What follows is a table of 6 films that contain arsenic, each given with its band gap, ionisation energy and electron affinity. None of these figures was measured: they come from calculations with WC, carried out in PySCF. The atomic positions and cell shapes come from a prior relaxation at the r2SCAN level.

| crystal | crystal structure | film | band gap (eV) | ionisation energy (eV) | electron affinity (eV) |
|---|---|---|---|---|---|
| In3Sb2As(100) | I-4m2 | 9.0 Å | 0.57 | 4.502 | 3.93 |
| Al2InAs3(11-20) | P3m1 | 8.2 Å | 1.18 | 5.120 | 3.94 |
| CdSnAs2(110) | I-42d | 8.7 Å | 0.68 | 4.841 | 4.16 |
| Al2SbAs(11-20) | R3m | 10.5 Å | 0.50 | 4.894 | 4.39 |
| InAs(110) | zinc blende | 6.5 Å | 0.42 | 4.811 | 4.39 |
| AlTlAsP(11-20) | P3m1 | 6.2 Å | 0.49 | 5.166 | 4.67 |

- The band gap ranges from 0.42 eV for InAs(110) to 1.18 eV for Al2InAs3(11-20).
- Broadly speaking, electron affinity and band gap move in opposite directions in this table.
- The trend fails for Al2InAs3(11-20) against In3Sb2As(100): Al2InAs3(11-20) leads in electron affinity (3.94 eV against 3.93 eV), but its band gap is larger (1.18 eV against 0.57 eV).
- A close match in electron affinity does not guarantee a close match in band gap. In3Sb2As(100) and Al2InAs3(11-20) lie at 3.93 eV and 3.94 eV in the one, yet at 0.57 eV and 1.18 eV in the other.